Gap between filled and empty levels and outward shift of the neighbours of selenium vacancies

Below are the gap between filled and empty levels and outward shift of the neighbours of 7 selenium vacancies. All values were calculated with rev-vdW-DF2, using Quantum ESPRESSO.

| crystal | crystal structure | defect | gap between filled and empty levels (eV) | mean outward shift of neighbours (Å) |
|---|---|---|---|---|
| WMo3Te6Se2 | Pmm2 | Se vacancy, cell of 23 atoms | 0.0 | -0.03 |
| MoTeSe | P-6m2 | Se vacancy, cell of 23 atoms | 0.0 | -0.02 |
| TiMoTe3Se | P3m1 | Se vacancy, cell of 23 atoms | 0.1 | 0.37 |
| Mo2Se3S | C2/m | Se vacancy (site 3 of 3), cell of 23 atoms | 0.2 | -0.05 |
| MoSeS | P6_3mc | Se vacancy, cell of 23 atoms | 0.2 | -0.04 |
| WMo3Se8 | Pmm2 | Se vacancy (site 2 of 4), cell of 23 atoms | 0.3 | -0.04 |
| GeBiSbSe4 | R3m | Se vacancy (next to 3 Sb), cell of 27 atoms | 0.4 | -0.09 |

Averaged over the 3 crystals that contain tellurium, the gap between filled and empty levels is 0.0 eV. Averaged over the others, it is 0.3 eV. In most cases, a crystal whose gap between filled and empty levels is larger has a smaller outward shift of the neighbours. Compare the Se vacancy in TiMoTe3Se with the Se vacancy in WMo3Te6Se2: the gap between filled and empty levels is 0.1 eV and 0.0 eV, so the Se vacancy in TiMoTe3Se has the larger gap between filled and empty levels. The outward shift of the neighbours of the Se vacancy in TiMoTe3Se (0.37 Å) is nevertheless larger than that of the Se vacancy in WMo3Te6Se2 (-0.03 Å).